**Formation energy, bulk modulus, mean nearest-neighbour distance and density for a set of crystals that contain barium**

UPET calculations with PET-MAD-S 1.6 gave the formation energy, bulk modulus, mean nearest-neighbour distance and density of the 12 crystals that contain barium in the table.

| crystal | formation energy (eV/atom) | bulk modulus (GPa) | mean nearest-neighbour distance (Å) | density (g/cm³) |
|---|---|---|---|---|
| BaCaY2Mg8 (P3m1) | −0.1037 | 30.35 | 3.2489 | 2.7 |
| BaCd2Sb2 (P-3m1) | −0.7052 | 39.35 | 3.0234 | 6.2 |
| Ba4SrAl9 (R3m) | −0.2982 | 39.49 | 3.0083 | 3.8 |
| BaSrMg4Sb4 (P-3m1) | −0.9641 | 37.45 | 3.0016 | 4.3 |
| BaAlGa (P-6m2) | −0.4440 | 38.81 | 2.9374 | 4.4 |
| BaPtPb (P2_13) | −0.7626 | 44.69 | 2.9016 | 9.2 |
| Ba3CdSiGe4 (Cm) | −0.5193 | 43.50 | 2.8336 | 5.7 |
| BaSrHf2Pt4Bi4 (R3m) | −0.8547 | 65.74 | 2.8003 | 11.3 |
| BaCaAg2Si2 (Pmm2) | −0.3289 | 50.95 | 2.7791 | 4.9 |
| BaLaAuSi3 (Amm2) | −0.6956 | 68.04 | 2.6986 | 6.4 |
| BaSr2Sc2S6 (I4mm) | −2.3232 | 53.08 | 2.6081 | 3.4 |
| BaPd2TeC (P4mm) | −0.1528 | 64.28 | 2.5414 | 7.6 |

The highest bulk modulus belongs to BaLaAuSi3, at 68.04 GPa, and the lowest bulk modulus to BaCaY2Mg8, at 30.35 GPa. On the whole, the bulk modulus is lower for crystals whose mean nearest-neighbour distance is larger. An exception: BaCd2Sb2 has a larger mean nearest-neighbour distance than BaSrMg4Sb4 (3.0234 Å against 3.0016 Å), yet its bulk modulus is higher (39.35 GPa against 37.45 GPa).